### Calculated density of states near the Fermi level and distance to the site's neighbours for point defects in crystals that contain aluminium

Table of density of states near the Fermi level and distance to the site's neighbours, calculated with GAM in VASP 6.6.1, covering 6 point defects in crystals that contain aluminium.

| crystal | crystal structure | defect | DOS within 0.4 eV of the Fermi level (states/eV per atom) | mean distance to neighbours (Å) |
|---|---|---|---|---|
| Al10WMo | P312 | Cd-doped, cell of 36 atoms | 0.2 | 2.8126 |
| Al5Mo | R-3c | Hg-doped, cell of 48 atoms | 0.2 | 2.8258 |
| Al2Pt | antifluorite | Sn-doped, cell of 48 atoms | 0.4 | 2.7869 |
| AlCo2Si2 | P-3m1 | Cd-doped, cell of 45 atoms | 0.4 | 2.4476 |
| AlNi | CsCl type | Bi-doped, cell of 32 atoms | 0.4 | 2.7526 |
| TiAlCu2 | Heusler | 25% V | 0.6 | 2.6229 |

Range of distance to the site's neighbours: from 2.4476 Å for Cd-doped AlCo2Si2 up to 2.8258 Å for Hg-doped Al5Mo. There is a general tendency here for a larger distance to the site's neighbours to go with a lower density of states near the Fermi level. Against the trend, TiAlCu2 with 25% V has a density of states near the Fermi level of 0.6 states/eV per atom, higher than the 0.4 states/eV per atom of Cd-doped AlCo2Si2, even though its distance to the site's neighbours of 2.6229 Å is larger than the 2.4476 Å of Cd-doped AlCo2Si2.